Computed minimum direct gap and volume per atom for crystals of three elements

Below are 16 crystals of three elements. The columns give their minimum direct gap and volume per atom. These values come from HSE06 calculations in the unnamed plane-wave code. The mean atomic mass does not come from the calculations. The formula fixes it.

| crystal | structure | minimum direct gap (eV) | mean atomic mass (u) | volume per atom (Å³) |
|---|---|---|---|---|
| Ga4InP5 | R3m | 2.0 | 55 | 21.4 |
| LiTaO3 | cubic perovskite | 4.7 | 47 | 12.1 |
| In4AsP3 | R3m | 1.0 | 78 | 26.4 |
| Bi2SeO2 | I4/mmm | 2.2 | 106 | 18.4 |
| Sc2GeTe4 | I-4m2 | 0.8 | 96 | 28.9 |
| CaTiO3 | I4/mcm | 3.9 | 27 | 11.1 |
| BaTiO3 | cubic perovskite | 3.3 | 47 | 12.6 |
| CdHgS2 | R3m | 1.1 | 94 | 25.7 |
| TiSiO4 | F-43m | 6.2 | 23 | 20.3 |
| NaTaO3 | cubic perovskite | 4.6 | 50 | 12.2 |
| SnSiO4 | F-43m | 5.0 | 35 | 22.1 |
| Ga4SbAs3 | Cm | 0.5 | 78 | 24.4 |
| KTaO3 | cubic perovskite | 4.2 | 54 | 12.7 |
| SrTiO3 | I4/mcm | 3.4 | 37 | 11.8 |
| CaGeO3 | cubic perovskite | 3.9 | 32 | 10.4 |
| MgZnSe2 | R3m | 2.7 | 62 | 24.7 |

The mean atomic mass mostly grows with the volume per atom. A few crystals may break this pattern. Compare TiSiO4 with LiTaO3. The volume per atom is larger for TiSiO4, at 20.3 Å³ against 12.1 Å³. The mean atomic mass of TiSiO4, 23 u, is nevertheless lower than that of LiTaO3, 47 u. MgZnSe2 and Bi2SeO2 likewise go against the tendency. The volume per atom of MgZnSe2 (24.7 Å³) is larger than that of Bi2SeO2 (18.4 Å³). Even so, the mean atomic mass of MgZnSe2 (62 u) is lower than that of Bi2SeO2 (106 u). 10 crystals contain oxygen. Their mean volume per atom is 14.4 Å³. The mean for the others is 25.2 Å³. In the series LiTaO3 12.1 Å³, NaTaO3 12.2 Å³, KTaO3 12.7 Å³, one element moves down its group. The volume per atom increases every time.